Using the unnamed code with PBEsol, we computed the Debye temperature and mean nearest-neighbour distance of 18 crystals of space group Cmmm. The table summarizes the results. The mean atomic mass column is taken from the formulas rather than computed.

| crystal | mean atomic mass (u) | elastic Debye temperature (K) | mean nearest-neighbour distance (Å) |
|---|---|---|---|
| V4C3 | 34.26 | 841.26 | 2.0032 |
| VSnO4 | 38.94 | 633.50 | 1.9406 |
| Ba2CaTi3O9 | 40.16 | 626.81 | 2.1144 |
| Zr3HfN4 | 63.52 | 615.40 | 2.2563 |
| Hf2SiGeO8 | 48.81 | 607.63 | 1.8720 |
| NbWSi2Ge2 | 79.70 | 554.45 | 2.6662 |
| Hf3MoN4 | 85.93 | 543.29 | 2.2092 |
| TaNbO4 | 56.31 | 525.18 | 2.0128 |
| CrIn2TeO8 | 44.77 | 506.78 | 1.9446 |
| TaAl6W | 65.84 | 491.41 | 2.6926 |
| V5Ir | 74.49 | 438.78 | 2.5269 |
| SrCo2O3 | 42.25 | 410.07 | 1.9612 |
| AlW7 | 164.23 | 367.97 | 2.7109 |
| TaNbAl10Pt4 | 82.75 | 360.79 | 2.6122 |
| Ta2SiGe | 115.65 | 345.70 | 2.5793 |
| TiNb | 70.39 | 304.05 | 2.8007 |
| SnPb3Te4 | 156.34 | 194.92 | 3.1854 |
| Cs2Pb2I3Br3 | 130.06 | 114.02 | 3.1620 |

Across the table, mean atomic mass and Debye temperature mostly move in opposite directions, a higher mean atomic mass usually meaning a lower Debye temperature. NbWSi2Ge2 runs against this trend: its mean atomic mass is higher than that of SrCo2O3 (79.70 u against 42.25 u), yet its Debye temperature, at 554.45 K, is higher than the 410.07 K of SrCo2O3. In this set, the Debye temperature is highest for V4C3 (841.26 K) and lowest for Cs2Pb2I3Br3 (114.02 K). For the 3 crystals that contain vanadium, the mean Debye temperature is 637.85 K, compared with 437.90 K for all other entries.